For 9 crystals of space group Pm-3m that contain boron, the minimum optical phonon frequency, linear thermal expansion coefficient at 300 K and mean nearest-neighbour distance were calculated with PBEsol. The calculations were performed with Quantum ESPRESSO 7.5, and the results are collected in the table.

| crystal | min. optical phonon at Γ (cm⁻¹) | linear thermal expansion at 300 K (×10⁻⁶/K) | mean nearest-neighbour distance (Å) |
|---|---|---|---|
| Sc3InB | 117.29 | 8.97 | 2.5090 |
| Mg3PbB | 92.20 | 16.22 | 2.5066 |
| Sc3TlB | 98.74 | 9.68 | 2.5065 |
| Sc3PbB | 110.68 | 9.28 | 2.5044 |
| Sc3SnB | 127.49 | 8.88 | 2.4900 |
| Ti3AlB | 200.85 | 6.38 | 2.2904 |
| YRh3B | 116.36 | 7.46 | 2.2472 |
| BaB6 | 188.12 | 4.54 | 1.9342 |
| LaB6 | 185.43 | 5.12 | 1.8473 |

The minimum optical phonon frequency ranges from 92.20 cm⁻¹ for Mg3PbB to 200.85 cm⁻¹ for Ti3AlB. The linear thermal expansion coefficients at 300 K and minimum optical phonon frequencies in the table are broadly anticorrelated: crystals with a larger linear thermal expansion coefficient at 300 K mostly show a lower minimum optical phonon frequency.

This trend is not followed by Sc3InB and YRh3B. For Sc3InB, the linear thermal expansion coefficient at 300 K is 8.97 ×10⁻⁶/K and the minimum optical phonon frequency is 117.29 cm⁻¹, while for YRh3B they are 7.46 ×10⁻⁶/K and 116.36 cm⁻¹. Thus the linear thermal expansion coefficient at 300 K of Sc3InB is larger, but its minimum optical phonon frequency is higher. A mean minimum optical phonon frequency of 113.55 cm⁻¹ is obtained for the 4 crystals that contain scandium, compared with 156.59 cm⁻¹ for the rest.